Calculated volume per atom, density of states near the Fermi level and Fermi velocity of crystals that contain iridium

The table below lists the volume per atom, density of states near the Fermi level and Fermi velocity of 8 crystals that contain iridium, as calculated with vdW-DF-C09 in SIESTA 5.4.2.

```
crystal             volume per atom (Å³)  DOS within 0.2 eV of the Fermi level (states/eV per atom)  mean Fermi velocity (×10⁵ m/s)
Co2NiIr (Pmm2)                     11.54                                                       1.16                            2.47
CuIr (Cmmm)                        13.26                                                       1.07                            3.81
ScIr3 (Cu3Au type)                 14.81                                                       0.99                            4.25
Cu2Ir (CdI2 type)                  12.56                                                       0.69                            4.34
VIr3 (Cu3Au type)                  13.73                                                       0.54                            4.79
PtIr (R-3m)                        14.64                                                       1.33                            4.85
TaIr3 (Cu3Au type)                 14.74                                                       0.37                            6.13
InCuAgIr (Pmmm)                    15.65                                                       0.28                            6.76
```

- The largest volume per atom in the table is found for InCuAgIr (15.65 Å³), the smallest for Co2NiIr (11.54 Å³).
- A larger volume per atom tends to go with a higher Fermi velocity in this table.
- This does not hold for ScIr3 and VIr3. The volume per atom of ScIr3 is larger (14.81 Å³ against 13.73 Å³), but its Fermi velocity is lower (4.25 ×10⁵ m/s against 4.79 ×10⁵ m/s).
- For ScIr3 and TaIr3, the volume per atom is almost equal (14.81 Å³ and 14.74 Å³), while the Fermi velocity is clearly not (4.25 ×10⁵ m/s and 6.13 ×10⁵ m/s).